## A table of longitudinal speed of sound, shear modulus, formation energy and elastic constant C33 for crystals of space group R3m that contain arsenic

Calculations with PBEsol in the unnamed code provide the longitudinal speed of sound, shear modulus, formation energy and elastic constant C33 of the 10 crystals of space group R3m that contain arsenic gathered in the table below.

<table>
<tr><th>crystal</th><th>longitudinal speed of sound (km/s)</th><th>shear modulus (GPa)</th><th>formation energy (eV/atom)</th><th>C33 (GPa)</th></tr>
<tr><td>AlIn3Sb3As</td><td>3.78</td><td>22.4</td><td>-0.104</td><td>89</td></tr>
<tr><td>Al7Sb2As4P</td><td>5.55</td><td>36.2</td><td>-0.326</td><td>132</td></tr>
<tr><td>Ga2In5As7</td><td>4.18</td><td>28.7</td><td>-0.206</td><td>112</td></tr>
<tr><td>In5Sb4As</td><td>3.59</td><td>21.1</td><td>-0.085</td><td>83</td></tr>
<tr><td>Al5Sb4As</td><td>4.82</td><td>30.2</td><td>-0.162</td><td>109</td></tr>
<tr><td>CuGeAsS</td><td>4.97</td><td>35.9</td><td>-0.218</td><td>158</td></tr>
<tr><td>CuGeAsSe</td><td>4.42</td><td>28.1</td><td>-0.133</td><td>135</td></tr>
<tr><td>In5AsP3N</td><td>4.52</td><td>28.9</td><td>-0.045</td><td>132</td></tr>
<tr><td>Ga5Sb4As</td><td>4.19</td><td>31.9</td><td>-0.141</td><td>110</td></tr>
<tr><td>AlGa3Cd4As4S4</td><td>4.61</td><td>29.1</td><td>-0.500</td><td>126</td></tr>
</table>

The longitudinal speed of sound broadly follows the shear modulus, so that crystals whose shear modulus is higher tend to have a longitudinal speed of sound that is higher too. A departure from this tendency is seen for Ga5Sb4As and In5AsP3N. Of the two, Ga5Sb4As has the higher shear modulus, 31.9 GPa compared with 28.9 GPa, whereas its longitudinal speed of sound, 4.19 km/s, is lower than the 4.52 km/s of In5AsP3N. Of the crystals listed, Al7Sb2As4P has the highest shear modulus, 36.2 GPa, and In5Sb4As the lowest, at 21.1 GPa. The 4 crystals that contain indium have a mean shear modulus of 25.3 GPa, whereas the others average 31.9 GPa. Where a single element is replaced by the next one down its group, the shear modulus goes up at some steps and down at others, as the series Al5Sb4As 30.2 GPa, Ga5Sb4As 31.9 GPa, In5Sb4As 21.1 GPa shows.